Table 1 lists the band gaps of 14 crystals that contain scandium, calculated at the WC level with FLEUR MaX-R8.1. Prior to these calculations, all structures were relaxed with PBE. From the formula alone, the mean atomic mass is fixed, so it is not a computed result.

| crystal | structure | mean atomic mass (u) | band gap (eV) |
|---|---|---|---|
| ScAlO3 | I4/mcm | 24 | 2.78 |
| ScAl2Ga2N5 | Cm | 31 | 1.99 |
| ScIn3O6 | R3 | 49 | 1.90 |
| ScAlN2 | P-6m2 | 25 | 1.63 |
| YScInN3 | Cmcm | 48 | 0.89 |
| YSc2Al2N5 | C2/m | 30 | 0.57 |
| Sc2InN3 | I4/mmm | 41 | 0.52 |
| Sc2GaN3 | I4/mmm | 34 | 0.41 |
| ScN | P6_3/mmc | 29 | 0.39 |
| ScSe | rock salt | 62 | 0.00 |
| ScTi4TaGa8 | C2/m | 70 | 0.00 |
| YScCu2 | P4/mmm | 65 | 0.00 |
| ScTa2V | Pmm2 | 114 | 0.00 |
| YScN2 | P4/mmm | 40 | 0.00 |

Across the table, mean atomic mass and band gap broadly move in opposite directions. For ScIn3O6 and ScN, the trend does not hold: the mean atomic mass is 49 u for ScIn3O6 and 29 u for ScN, whereas the band gap is 1.90 eV and 0.39 eV, respectively, so the band gap of ScIn3O6 is larger. For the 4 entries that contain aluminium, the mean band gap is 1.74 eV, against 0.41 eV for the others.